### Electron affinity, ionisation energy and band gap of films that contain germanium

The electron affinity, ionisation energy and band gap in the following table were computed in VASP with HSE06, for 14 films that contain germanium. I should mention that the geometries were relaxed with PBE before these calculations were done.

```
crystal,crystal structure,film,electron affinity (eV),ionisation energy (eV),band gap (eV)
SiGeSn2(110),Imm2,"12.4 Å, H-capped",3.8,4.97,1.140
Mg2GeSe3(11-20),P-3m1,3.9 Å,3.3,6.30,2.955
SiGe4Sn(11-20),P3m1,"8.3 Å, H-capped",3.4,4.92,1.526
SiGe(100),Pnma,"9.8 Å, H-capped",3.5,4.84,1.379
GeSnTeSe(11-20),R3m,19.1 Å,4.1,4.89,0.814
Si4GeSn(010),Imm2,"4.0 Å, H-capped",2.9,5.24,2.312
Ge5Te3SeS(010),Cm,4.1 Å,3.8,5.23,1.437
Si5Ge(010),Imm2,"11.7 Å, H-capped",3.4,4.98,1.620
SiGe3(11-20),P3m1,"10.0 Å, H-capped",3.2,4.95,1.763
Ge2Sb2Te5(010),Cm,6.1 Å,3.8,4.82,0.982
GeO2(100),rutile,6.7 Å,6.0,9.69,3.735
SiGe3Sn2(010),Cm,"6.4 Å, H-capped",3.2,5.13,1.905
Si3Ge(001),Cmcm,"7.8 Å, H-capped",3.2,5.12,1.909
Sc2GeTe2Se2(100),Imm2,8.5 Å,3.8,4.89,1.122
```

The ionisation energy ranges from 4.82 eV for Ge2Sb2Te5(010) to 9.69 eV for GeO2(100). As a rule, a larger band gap goes with a higher ionisation energy in this table, with some exceptions. This does not hold for SiGe3(11-20) and Ge5Te3SeS(010). Although SiGe3(11-20) has a larger band gap, 1.763 eV against 1.437 eV, its ionisation energy of 4.95 eV is lower than the 5.23 eV of Ge5Te3SeS(010).